For 15 films that contain cadmium, I calculated the minimum direct gap and surface energy with r2SCAN as implemented in VASP. The results are collected in the following table.

| crystal | crystal structure | film | minimum direct gap (eV) | surface energy (J/m²) |
|---|---|---|---|---|
| CdSeO4(100) | Pmn2_1 | 6.6 Å | 3.30 | 0.44 |
| MgCdTe2(11-20) | P3m1 | 4.6 Å | 3.06 | 0.27 |
| MgCdS2(11-20) | R3m | 6.1 Å | 2.88 | 0.59 |
| MgCd2C3N6(010) | C2/m | 15.5 Å | 2.74 | 0.61 |
| MgZn2Cd2Te5(11-20) | R3m | 4.5 Å | 2.71 | 0.24 |
| MgCd5SeS5(10-10) | P31m | 6.2 Å | 2.60 | 0.45 |
| CdZnS2(11-20) | R3m | 7.9 Å | 2.44 | 0.42 |
| Cd4PbS5(010) | C2/m | 3.9 Å | 2.19 | 0.40 |
| ZnCdSe2(010) | Pmc2_1 | 7.2 Å | 2.05 | 0.35 |
| ZnCdHgTe3(11-20) | P3m1 | 6.7 Å | 1.58 | 0.23 |
| Cd3Hg2Se2S3(11-20) | R3m | 8.6 Å | 1.45 | 0.30 |
| Cd4TeS3(11-20) | R-3m | 3.9 Å | 1.41 | 0.40 |
| InCdSbS(11-20) | R3m | 11.0 Å | 1.17 | 0.32 |
| MgZn2Cd3O6(10-10) | P31m | 15.2 Å | 1.12 | 0.77 |
| NaCdSb(010) | Pnma | 7.1 Å | 0.78 | 0.44 |

In this table I see no clear relation between the minimum direct gap and the surface energy.